### Calculated formation energy and density for a set of crystals of space group P3m1

For 12 crystals of space group P3m1, formation energy and density were calculated with PBEsol in VASP 6.6.1 and are tabulated below.

```
crystal       formation energy (eV/atom)  density (g/cm³)
AlAsN2                             -0.27              3.9
Al8Sb3As4N                         -0.21              4.0
Al2GaSbAs2N2                       -0.07              4.7
Ga2InSb3                           -0.08              5.6
MnHgS2                             -0.28              5.7
ScGa4InN6                          -0.65              5.8
HgSnS2                             -0.27              6.0
YbMn2BiSb                          -0.14              8.3
NbMoN                              -0.61              8.8
InAgAu4Sn6                         -0.12             10.2
Cu3Au3Sn5Bi                        -0.12             10.5
LuSc3Os8                           -0.36             15.4
```

Here the density does not follow the formation energy in any evident way. Crystals that contain antimony (4 in total) average -0.12 eV/atom in formation energy, the others -0.34 eV/atom. The formation energy is highest for Al2GaSbAs2N2, at -0.07 eV/atom, and lowest for ScGa4InN6, at -0.65 eV/atom.